This entry holds the formation energy, volume per atom and band gap of 13 crystals that contain potassium, as calculated with LAK in VASP.

```
crystal           structure  formation energy (eV/atom)  volume per atom (Å³)  band gap (eV)
K4ICl3                Pm-3m                      -2.131                  34.3          5.054
RbK2ScCl6             Fm-3m                      -2.326                  33.3          4.784
KLaHf2O6              I-42m                      -3.669                  13.8          4.700
KYZr2O6                Amm2                      -3.486                  14.4          4.302
KScHf2O6              I-42m                      -3.490                  12.8          3.648
KTeCN                  Pbcm                      -0.326                  26.0          3.194
KBaGeO3F              P-6m2                      -2.380                  21.5          3.072
KTaO3      cubic perovskite                      -3.038                  12.9          2.794
K4CdP2                 R-3m                      -0.487                  36.2          1.206
K4CdAs2                R-3m                      -0.543                  39.0          0.991
K2CaIN               P4/mmm                      -0.678                  30.7          0.000
KCuCl3     cubic perovskite                      -1.446                  22.7          0.000
RbKCrF6               F-43m                      -3.036                  15.5          0.000
```

On the whole, the volume per atom rises with the formation energy: where the formation energy is higher, the volume per atom is mostly larger too. The tendency does not hold for KTeCN and K4ICl3. Although KTeCN has the higher formation energy, -0.326 eV/atom compared with -2.131 eV/atom, its volume per atom of 26.0 Å³ is smaller than the 34.3 Å³ of K4ICl3. The same kind of departure appears for KCuCl3 and RbK2ScCl6. Here KCuCl3 reaches a higher formation energy, -1.446 eV/atom as opposed to -2.326 eV/atom, and still its volume per atom is smaller, at 22.7 Å³ compared with 33.3 Å³ for RbK2ScCl6. The mean volume per atom is 15.1 Å³ for the 5 crystals that contain oxygen and 29.7 Å³ for the rest. Of all entries, K4CdAs2 shows the largest volume per atom (39.0 Å³) and KScHf2O6 the smallest (12.8 Å³).